Using HSE06 in the unnamed plane-wave code, we calculated the distance to the site's neighbours and change in volume per atom of 12 germanium-doped crystals, and the results are listed below.

| crystal | crystal structure | defect | mean distance to neighbours (Å) | change in volume (%) |
|---|---|---|---|---|
| Au | fcc | Ge-doped, cell of 27 atoms | 2.91 | 0.1 |
| Ta2GaC | P6_3/mmc | Ge-doped, cell of 32 atoms | 2.95 | −0.1 |
| WSi2 | I4/mmm | Ge-doped, cell of 27 atoms | 2.69 | 2.1 |
| Al2Ru | I4/mmm | Ge-doped, cell of 48 atoms | 2.80 | 0.0 |
| SiO2 | C2/c | Ge-doped, cell of 24 atoms | 1.73 | 2.2 |
| TaNb3Al12 | P2/m | Ge-doped, cell of 32 atoms | 2.82 | 0.0 |
| Ir | fcc | Ge-doped, cell of 27 atoms | 2.69 | 0.1 |
| InP | rock salt | Ge-doped, cell of 32 atoms | 2.85 | 1.0 |
| V2GaC | P6_3/mmc | Ge-doped, cell of 32 atoms | 2.78 | −0.2 |
| AlB2 | P6/mmm | Ge-doped, cell of 24 atoms | 2.45 | 2.8 |
| ThBi | Imma | Ge-doped, cell of 32 atoms | 3.42 | −1.0 |
| Nb2C | CdI2 type | Ge-doped, cell of 27 atoms | 2.39 | 3.7 |

The largest change in volume per atom in the table belongs to Ge-doped Nb2C (3.7 %). The smallest change in volume per atom belongs to Ge-doped ThBi (−1.0 %). In most cases, the crystals with a larger distance to the site's neighbours show a smaller change in volume per atom. Exceptions exist. For Ge-doped Au, the distance to the site's neighbours is 2.91 Å and the change in volume per atom 0.1 %, for Ge-doped V2GaC they are 2.78 Å and −0.2 %, so the distance to the site's neighbours of Ge-doped Au is larger while its change in volume per atom is larger.